Calculated density of states near the Fermi level, work function and net spin moment per atom for films that contain nickel

For 13 films that contain nickel, the density of states near the Fermi level, work function and net spin moment per atom below were calculated with PBEsol in SIESTA 5.4.2. The structures were relaxed beforehand with PBE.

```
crystal         crystal structure                     film  DOS within 0.2 eV of the Fermi level (states/eV per atom)  work function (eV)  net moment per atom (μB)
CoNi2Cu3(110)                Pmmm                    4.1 Å                                                       0.95               5.022                     0.504
MnNi3(111)             Cu3Au type                    4.1 Å                                                       1.21               4.587                     1.379
BaCoNiAs2(100)              I-4m2                    4.0 Å                                                       0.78               4.217                     0.186
Fe2Ni3(100)                  C2/m                    7.2 Å                                                       1.12               4.207                     1.512
Fe2CoNiB2(110)               Fmm2                    7.2 Å                                                       0.81               4.318                     0.937
CoNiSi(110)          half-Heusler                    9.5 Å                                                       1.58               4.505                     0.501
Ni3CuPt2(110)                   –  12 Å, Cu at the surface                                                       1.53               4.598                     0.472
FeNi(101)                  P4/mmm                   12.3 Å                                                       0.82               4.817                     1.676
Fe4Ni(010)                   Fmmm                    6.0 Å                                                       0.97               4.606                     2.335
Fe2NiRu(110)               P4/mmm                    6.3 Å                                                       1.55               4.712                     1.887
NiPd(11-20)                  R-3m                    9.4 Å                                                       1.73               4.455                     0.524
CoNiCu(010)                  Imm2                    3.6 Å                                                       1.34               4.592                     0.831
MnFeNi2(110)               P4/mmm                    5.6 Å                                                       0.84               4.152                     2.023
```

- CoNi2Cu3(110) has the largest work function in the table (5.022 eV), and MnFeNi2(110) has the smallest (4.152 eV).
- There is no evident relation between work function and density of states near the Fermi level in these data.
- For Ni3CuPt2(110) and Fe4Ni(010), the work function is close (4.598 eV, 4.606 eV), while the density of states near the Fermi level is not (1.53 states/eV per atom, 0.97 states/eV per atom).
- Averaged over the 3 crystals that contain copper, the work function is 4.737 eV. The remaining crystals average 4.458 eV.